Formation energy, mean nearest-neighbour distance and Fermi velocity for crystals that contain hafnium

Calculated formation energy, mean nearest-neighbour distance and Fermi velocity for 11 crystals that contain hafnium are given in the table. The calculations used SCAN as implemented in VASP.

| crystal | structure | formation energy (eV/atom) | mean nearest-neighbour distance (Å) | mean Fermi velocity (×10⁵ m/s) |
|---|---|---|---|---|
| HfMoSi2 | Pmm2 | -0.3026 | 2.637 | 6.0 |
| Hf2Co | antifluorite | -0.1069 | 2.631 | 4.2 |
| HfNbCN | P4/mmm | -1.2891 | 2.236 | 8.2 |
| HfSi2 | fluorite | 0.3253 | 2.687 | 4.4 |
| HfVSi2 | Pmmm | -0.3098 | 2.605 | 4.6 |
| Hf2CdAg | P4mm | -0.1394 | 2.944 | 5.8 |
| HfSnSO | P3m1 | -1.5557 | 2.480 | 3.5 |
| HfSi2 | P6/mmm | -0.0748 | 2.500 | 8.0 |
| ZrHfN2 | P4/mmm | -1.9773 | 2.268 | 10.7 |
| HfCu | WC type | 0.1774 | 2.765 | 3.4 |
| HfN | rock salt | -1.9635 | 2.247 | 11.3 |

The formation energy ranges from -1.9773 eV/atom for ZrHfN2 to 0.3253 eV/atom for HfSi2 (fluorite). As a rule, though not without exceptions, a higher formation energy goes together with a larger mean nearest-neighbour distance in this table.

An exception is HfSi2 (P6/mmm): its formation energy (-0.0748 eV/atom) is higher than that of HfMoSi2 (-0.3026 eV/atom), yet its mean nearest-neighbour distance (2.500 Å) is smaller than that of HfMoSi2 (2.637 Å). The 3 crystals that contain nitrogen have a mean formation energy of -1.7433 eV/atom, against -0.2483 eV/atom for the others.